For 7 crystals of the CdI2 type, the maximum zone-centre phonon frequency without LO shift, density and lattice parameter c given below were obtained from LDA calculations performed in CP2K 2026.2.

| crystal | max. phonon at Γ, no LO shift (cm⁻¹) | density (g/cm³) | c (Å) |
|---|---|---|---|
| SnSe2 | 244.82 | 6.202 | 5.90 |
| Al2Ga | 269.37 | 4.269 | 6.92 |
| Al2Ni | 371.59 | 4.824 | 5.97 |
| VS2 | 457.54 | 4.104 | 5.55 |
| CaSi2 | 437.99 | 2.617 | 4.80 |
| SnTe2 | 147.30 | 6.931 | 5.64 |
| Al2Co | 356.33 | 4.872 | 5.99 |

The data show a tendency for the maximum zone-centre phonon frequency without LO shift to be lower in crystals whose density is higher. Comparing Al2Ni with Al2Ga gives a counterexample. The density of Al2Ni (4.824 g/cm³) exceeds that of Al2Ga (4.269 g/cm³), while the maximum zone-centre phonon frequency without LO shift of Al2Ni (371.59 cm⁻¹) is higher than that of Al2Ga (269.37 cm⁻¹). Among the entries, the highest density belongs to SnTe2, at 6.931 g/cm³, and the lowest to CaSi2, at 2.617 g/cm³.